# On the maximum atomic spin moments of crystals of space group Pmm2 that contain platinum

The following table contains the maximum atomic spin moments of 9 crystals of space group Pmm2 that contain platinum. These values were obtained by calculation with LDA, run in FLEUR. The structures used here had previously been relaxed with PBEsol. Unlike the other columns, the mean atomic mass was taken from the formula rather than calculated.

| crystal | mean atomic mass (u) | max. spin moment of an atom (μB) |
|---|---|---|
| NiPd2Pt | 117 | 0.7 |
| Co3Ni2Pt3 | 110 | 1.7 |
| CrFeNiPt | 90 | 2.2 |
| Fe2NiPt | 91 | 2.5 |
| CrFeAuPt | 125 | 2.6 |
| CrFePdPt | 102 | 2.6 |
| Fe3Co4Ni4Pt | 69 | 2.7 |
| Fe3Co4Pd4Pt | 85 | 2.9 |
| MnFe2Pd4Pt5 | 131 | 3.5 |

- The largest maximum atomic spin moment in the table was that of MnFe2Pd4Pt5 (3.5 μB), and the smallest was that of NiPd2Pt (0.7 μB).
- Within this table, the maximum atomic spin moment showed no consistent dependence on the mean atomic mass.
- A mean maximum atomic spin moment of 2.0 μB was found for the 5 crystals that contain nickel, against 2.9 μB for the rest.